For 9 crystals of space group P2/m, formation energy, density and mean nearest-neighbour distance were calculated with PBEsol in SIESTA 5.4.2, and the table gives the results. The mean atomic mass column follows directly from each formula.

```
crystal     formation energy (eV/atom)  mean atomic mass (u)  density (g/cm³)  mean nearest-neighbour distance (Å)
Sn6Te5Se                        -0.338                   119             6.41                               3.1040
CuAu3Sn4                        -0.092                   141            10.83                               2.7326
Na2LiBi3S6                      -0.818                    73             5.41                               2.7245
NbMo                            -0.071                    94             9.55                               2.7026
Na2LiSb3S6                      -0.760                    51             4.07                               2.6575
Na2LiAs3S6                      -0.587                    39             3.61                               2.5333
Zr2GeSnO8                       -2.524                    42             5.79                               2.0131
Ti3NbO8                         -3.079                    30             4.71                               1.9624
HfV3O8                          -2.763                    38             6.13                               1.9170
```

Broadly, mean nearest-neighbour distance rises with mean atomic mass. CuAu3Sn4 and Sn6Te5Se go against this tendency. The mean atomic mass of CuAu3Sn4 is 141 u and that of Sn6Te5Se is 119 u, but the mean nearest-neighbour distance of CuAu3Sn4, 2.7326 Å, is smaller than that of Sn6Te5Se, 3.1040 Å.